Computed entropy at 298 K, formation energy and elastic constant C11 for crystals of space group R3m that contain nitrogen

Here are the calculated entropy at 298 K, formation energy and elastic constant C11 of 9 crystals of space group R3m that contain nitrogen. Method: PET-OMAD-S, run in UPET.

```
crystal  entropy at 298 K (J/(K·mol of atoms))  formation energy (eV/atom)  C11 (GPa)
ScAlN2                                   13.55                       -1.50        272
CdGeN2                                   22.55                        0.20        176
ScInN2                                   19.77                       -0.87        216
GaInN2                                   20.03                       -0.24        249
In2PN                                    28.27                        0.06        134
InBAsN                                   20.20                       -0.13        211
YScN2                                    19.34                       -1.62        184
ZnGeN2                                   18.33                       -0.16        282
InAlN2                                   16.74                       -0.64        266
```

Where the entropy at 298 K is higher, the elastic constant C11 is usually lower. GaInN2 is an exception. Its entropy at 298 K is higher than that of YScN2 (20.03 J/(K·mol of atoms) against 19.34 J/(K·mol of atoms)), but its elastic constant C11 is higher (249 GPa against 184 GPa).